**Band gap, electron affinity and ionisation energy for a set of films that contain aluminium**

Values of band gap, electron affinity and ionisation energy for 8 films that contain aluminium are given below. They were calculated with GPAW 26.7.0 at the HSE06@PBE level. Relaxation of the structures was done earlier with PBE, not with the method used here.

| crystal | crystal structure | film | band gap (eV) | electron affinity (eV) | ionisation energy (eV) |
|---|---|---|---|---|---|
| Al4Ga6Bi5Sb5(11-20) | – | 9 Å, Bi at the surface | 1.0 | 3.5 | 4.48 |
| GaAlAs2(11-20) | R3m | 12.2 Å | 1.6 | 3.9 | 5.49 |
| AlGa2As2P(11-20) | P3m1 | 10.0 Å | 1.5 | 4.1 | 5.60 |
| AlInAs2(11-20) | R3m | 4.2 Å | 2.4 | 3.4 | 5.77 |
| Al3Ga2As3P2(100) | Imm2 | 8.0 Å | 1.9 | 3.9 | 5.77 |
| AlAs(110) | zinc blende | 8.1 Å | 1.8 | 3.9 | 5.77 |
| AlP(110) | zinc blende | 17.5 Å | 1.9 | 4.3 | 6.18 |
| GaAlN2(11-20) | P3m1 | 9.5 Å | 3.5 | 3.2 | 6.71 |

The band gap and the ionisation energy tend to increase together in this table. An exception: AlInAs2(11-20) has a larger band gap than AlP(110) (2.4 eV against 1.9 eV), yet its ionisation energy of 5.77 eV is lower than the 6.18 eV of AlP(110). GaAlN2(11-20) and Al4Ga6Bi5Sb5(11-20) mark the two ends of the band gap range. The value is 3.5 eV for GaAlN2(11-20) and 1.0 eV for Al4Ga6Bi5Sb5(11-20).